# Crystals of space group R-3m: calculated volume per atom and formation energy

The table below gives the volume per atom and formation energy for 14 crystals of space group R-3m. All values were obtained from PBEsol calculations carried out in VASP 6.6.1.

| crystal | volume per atom (Å³) | formation energy (eV/atom) |
|---|---|---|
| Sn2SeO3 | 17.0 | −1.258 |
| LaTaSe2O2 | 18.3 | −1.687 |
| Sc2GeTe4 | 28.9 | −0.284 |
| CuPtO2 | 10.9 | −0.526 |
| Y2BiSb | 29.5 | −1.080 |
| Pt4GeTe5 | 21.5 | −0.170 |
| Sc3Ga2N5 | 10.5 | −1.300 |
| BiSb3 | 31.3 | 0.005 |
| Zr3HfS8 | 18.4 | −1.372 |
| Eu2ZnAl3 | 20.5 | −0.423 |
| ScMn3S4 | 16.3 | −0.874 |
| Zr2TiMo2N5 | 10.5 | −1.282 |
| GeSn4 | 32.4 | 0.033 |
| K2MgC2O6 | 12.0 | −1.989 |

A higher formation energy is, for most of the crystals, accompanied by a larger volume per atom. Comparing CuPtO2 and Zr3HfS8 shows a deviation from this behaviour, since CuPtO2 combines a higher formation energy (−0.526 eV/atom against −1.372 eV/atom) with a volume per atom that is smaller (10.9 Å³ against 18.4 Å³).

Whether all of these crystals can actually be made is not something these calculations can show, and some are known only on paper.